# Table of Poisson's ratio and elastic constant C44 for crystals of space group R-3m that contain nitrogen

The table lists Poisson's ratio and elastic constant C44 for 6 crystals of space group R-3m that contain nitrogen. All values were calculated with GFN1-xTB in tblite.

| crystal | Poisson's ratio | C44 (GPa) |
|---|---|---|
| ZrSi5N8 | 0.2317 | 139.1 |
| Ti5C2N3 | 0.2979 | 109.6 |
| Si5PbN8 | 0.2002 | 153.5 |
| HfSi5N8 | 0.2204 | 143.5 |
| Si5SnN8 | 0.1986 | 172.0 |
| TiSi5N8 | 0.2234 | 150.7 |

A higher Poisson's ratio mostly goes with a lower elastic constant C44. This is a tendency, not a strict rule. Compare TiSi5N8 with HfSi5N8. The Poisson's ratio of TiSi5N8 is higher: 0.2234 against 0.2204. The elastic constant C44 of TiSi5N8 is higher: 150.7 GPa against 143.5 GPa.